The density of states near the Fermi level, density and lattice parameter a of the 14 crystals of space group Imm2 that contain carbon in the following table are calculated values, obtained with r2SCAN as implemented in the unnamed plane-wave code. The column of mean atomic masses is taken from the formulas and does not come from the calculations.

| crystal | DOS within 0.2 eV of the Fermi level (states/eV per atom) | mean atomic mass (u) | density (g/cm³) | a (Å) |
|---|---|---|---|---|
| Si4Ge4SnC | 0.083 | 53.4 | 4.416 | 3.805 |
| Si4Ge4PbC | 0.131 | 62.2 | 5.017 | 3.778 |
| Ge5C | 0.048 | 62.5 | 5.556 | 3.740 |
| TaSi4Ge4C | 0.384 | 59.6 | 5.119 | 3.687 |
| HfTaNbC3 | 0.280 | 81.4 | 11.692 | 3.197 |
| ZrNb2CN2 | 0.315 | 52.8 | 7.684 | 3.179 |
| Hf2TiCN2 | 0.306 | 74.1 | 10.941 | 3.166 |
| HfTaMoC3 | 0.374 | 81.9 | 12.094 | 3.165 |
| HfTaWC3 | 0.324 | 96.6 | 14.304 | 3.158 |
| HfTaVC3 | 0.379 | 74.4 | 11.352 | 3.134 |
| TiTaNbC3 | 0.303 | 59.6 | 9.123 | 3.133 |
| Si2GeSnC2 | 0.221 | 45.3 | 5.092 | 3.126 |
| NbWC2 | 0.549 | 75.2 | 11.384 | 2.967 |
| TaWC2 | 0.555 | 97.2 | 14.765 | 2.964 |

Of all the crystals in the table, TaWC2 shows the highest density of states near the Fermi level (0.555 states/eV per atom) and Ge5C the lowest (0.048 states/eV per atom). In general, a higher density goes along with a higher density of states near the Fermi level in this set. This is not without exceptions. HfTaNbC3, whose density of 11.692 g/cm³ is higher than that of TaSi4Ge4C (5.119 g/cm³), has a density of states near the Fermi level of 0.280 states/eV per atom, which is lower than the 0.384 states/eV per atom of TaSi4Ge4C. Taken separately, the 3 crystals that contain tungsten average 0.476 states/eV per atom in density of states near the Fermi level, and the rest average 0.257 states/eV per atom.